### Computed minimum direct gaps in crystals that contain cadmium

Below are 17 crystals that contain cadmium. Their minimum direct gaps come from HSE06@PBE calculations run in GPAW 26.7.0. All structures used here come from an earlier relaxation with r2SCAN. Mean atomic masses are given for comparison. They follow from the formula and are not an output of the calculations.

| crystal | structure | mean atomic mass (u) | minimum direct gap (eV) |
|---|---|---|---|
| ZnCdSi2O6 | R3 | 33.0 | 4.900 |
| Mg2Zn3CdO6 | Cm | 37.8 | 2.803 |
| CdGeO3 | R-3c | 46.6 | 2.744 |
| CdP2 | P4_32_12 | 58.1 | 2.313 |
| Mg3Zn2Cd3S8 | C2/m | 49.8 | 1.974 |
| Zn3Cd2HgS6 | P3m1 | 67.8 | 1.783 |
| MgCd2HgS4 | P3m1 | 72.2 | 1.694 |
| Zn2CdSn3Se3S3 | P31m | 77.7 | 1.618 |
| ZnCdTe2 | Pmn2_1 | 108.2 | 1.613 |
| MgCdHg2S4 | Pmm2 | 83.3 | 1.610 |
| ZnCd3Se4 | P2_1 | 89.8 | 1.541 |
| Zn2Cd4Se5S | P3m1 | 83.9 | 1.499 |
| InCdS2Cl | P2/m | 65.4 | 1.486 |
| MgCd6Te6Se | Cm | 110.2 | 1.472 |
| MgCd2HgSe4 | Cm | 95.7 | 1.403 |
| CdTe | zinc blende | 120.0 | 1.368 |
| Cd3TeSe2 | Cmc2_1 | 103.8 | 0.940 |

The minimum direct gap is largest for ZnCdSi2O6 (4.900 eV) and smallest for Cd3TeSe2 (0.940 eV). On the whole, the mean atomic mass falls as the minimum direct gap rises: where the minimum direct gap is larger, the mean atomic mass tends to be lower. One case against the tendency: ZnCdTe2 has a minimum direct gap of 1.613 eV and InCdS2Cl one of 1.486 eV, but the mean atomic mass of ZnCdTe2 (108.2 u) is higher than that of InCdS2Cl (65.4 u). The same holds for MgCd6Te6Se against Cd3TeSe2. With 1.472 eV, the minimum direct gap of MgCd6Te6Se is larger than that of Cd3TeSe2 (0.940 eV), and still the mean atomic mass of MgCd6Te6Se, 110.2 u, is higher than that of Cd3TeSe2, 103.8 u. Compare InCdS2Cl and MgCd6Te6Se. Their minimum direct gaps nearly match (1.486 eV against 1.472 eV), while their mean atomic masses are clearly apart (65.4 u against 110.2 u). Averaged over the 3 crystals that contain oxygen, the minimum direct gap is 3.482 eV. Over the rest it is 1.594 eV.